# Formation energies of crystals with the cubic perovskite structure

The following formation energies values were obtained from VASP 6.6.1 calculations with RPA@r2SCAN. The set comprised 10 crystals with the cubic perovskite structure. The crystal structures had been relaxed with r2SCAN beforehand. The mean atomic mass column was taken from the formula, not from the calculations.

```
crystal  mean atomic mass (u)  formation energy (eV/atom)
LaAlO3                   42.8                      −3.632
BaTiO3                   46.6                      −3.358
BaNbO3                   55.6                      −3.064
KTaO3                    53.6                      −2.878
SrGeO3                   41.6                      −2.492
BaGeO3                   51.6                      −2.361
LaCuO3                   50.1                      −2.126
BaPbO3                   78.5                      −1.902
LaAgO3                   59.0                      −1.558
LaAuO3                   76.8                      −1.405
```

The highest formation energy in the table belonged to LaAuO3, at −1.405 eV/atom, and the lowest to LaAlO3, at −3.632 eV/atom. In most cases, the crystals with the higher formation energy also showed the higher mean atomic mass. Against the tendency, LaCuO3 shows a higher formation energy than BaNbO3 (−2.126 eV/atom vs. −3.064 eV/atom), while its mean atomic mass is lower (50.1 u vs. 55.6 u). The tendency likewise did not hold for SrGeO3 and BaTiO3. The formation energy of SrGeO3 was higher at −2.492 eV/atom, compared with −3.358 eV/atom for BaTiO3, while its mean atomic mass was lower, at 41.6 u compared with 46.6 u. In the series LaCuO3 −2.126 eV/atom, LaAgO3 −1.558 eV/atom, LaAuO3 −1.405 eV/atom, where one element moved down a group, the formation energy rose at each step.